Listed below are 6 point defects in crystals that contain oxygen together with their maximum atomic spin moment and maximum gap near the Fermi level. All values were calculated with r2SCAN using the unnamed code. All structures had been relaxed beforehand, with r2SCAN+rVV10.

| crystal | crystal structure | defect | max. spin moment of an atom (μB) | max. gap near the Fermi level (eV) |
|---|---|---|---|---|
| HgO | P3_221 | 8.33% Co | 2.494 | 0.37 |
| CrO3 | Ama2 | O vacancy (site 3 of 3), cell of 31 atoms | 0.673 | 0.87 |
| NiIClO8 | R3 | N-doped, cell of 33 atoms | 1.664 | 1.21 |
| MoO3 | P2_1/m | N-doped, cell of 32 atoms | 0.621 | 1.47 |
| CuSiO3 | Pmma | Bi-doped, cell of 30 atoms | 0.718 | 1.64 |
| MgO | rock salt | Mg vacancy, cell of 53 atoms | 0.200 | 5.67 |

For HgO with 8.33% Co, a maximum atomic spin moment of 2.494 μB is calculated, which is the largest in the table. The smallest maximum atomic spin moment is that of the Mg vacancy in MgO, 0.200 μB. When the crystals are compared by maximum gap near the Fermi level, those with the larger values are mostly found to have a smaller maximum atomic spin moment. This does not hold for every pair. N-doped NiIClO8 has a larger maximum gap near the Fermi level than the O vacancy in CrO3 (1.21 eV against 0.87 eV), but a larger maximum atomic spin moment (1.664 μB against 0.673 μB).